### Calculated bulk modulus, longitudinal speed of sound, Poisson's ratio and maximum zone-centre phonon frequency without LO shift of crystals that contain silicon

The table lists 14 crystals that contain silicon with their bulk modulus, longitudinal speed of sound, Poisson's ratio and maximum zone-centre phonon frequency without LO shift. We calculate all values with GFN1-xTB in tblite.

| crystal | structure | bulk modulus (GPa) | longitudinal speed of sound (km/s) | Poisson's ratio | max. phonon at Γ, no LO shift (cm⁻¹) |
|---|---|---|---|---|---|
| SiC | R-3m | 196.79 | 11.280 | 0.24 | 834.7 |
| Si3C5 | P-43m | 252.16 | 12.456 | 0.22 | 826.6 |
| TiSi4C5 | R3m | 192.27 | 9.982 | 0.28 | 796.3 |
| Si5PbN8 | R-3m | 209.67 | 8.659 | 0.20 | 735.0 |
| Si3Sn | R-3m | 81.98 | 5.985 | 0.32 | 544.3 |
| Si5Sn3 | C2/c | 76.35 | 5.377 | 0.32 | 504.5 |
| SiSn | P-6m2 | 69.11 | 4.720 | 0.35 | 476.6 |
| Si9Sn | I-4 | 85.89 | 7.275 | 0.28 | 459.4 |
| SiSn | Pmma | 70.04 | 4.715 | 0.35 | 459.3 |
| Si5Sn | I-4m2 | 81.03 | 6.490 | 0.31 | 454.3 |
| Si6GeSn | R3m | 82.30 | 6.394 | 0.30 | 453.0 |
| Si6SnPb | R3m | 46.00 | 3.913 | 0.37 | 440.2 |
| Si3Ge4Sn3 | R3m | 64.24 | 4.510 | 0.33 | 396.0 |
| Si3Ge4Sn | P-43m | 74.73 | 5.250 | 0.31 | 333.7 |

SiC has the highest maximum zone-centre phonon frequency without LO shift in the table, at 834.7 cm⁻¹. Si3Ge4Sn has the lowest, at 333.7 cm⁻¹. Crystals with a higher longitudinal speed of sound mostly have a higher maximum zone-centre phonon frequency without LO shift as well.

An exception is Si6GeSn against SiSn (P-6m2). Its longitudinal speed of sound is higher (6.394 km/s against 4.720 km/s), yet its maximum zone-centre phonon frequency without LO shift is lower (453.0 cm⁻¹ against 476.6 cm⁻¹). The 10 crystals that contain tin have a mean maximum zone-centre phonon frequency without LO shift of 452.1 cm⁻¹. The others have a mean of 798.1 cm⁻¹.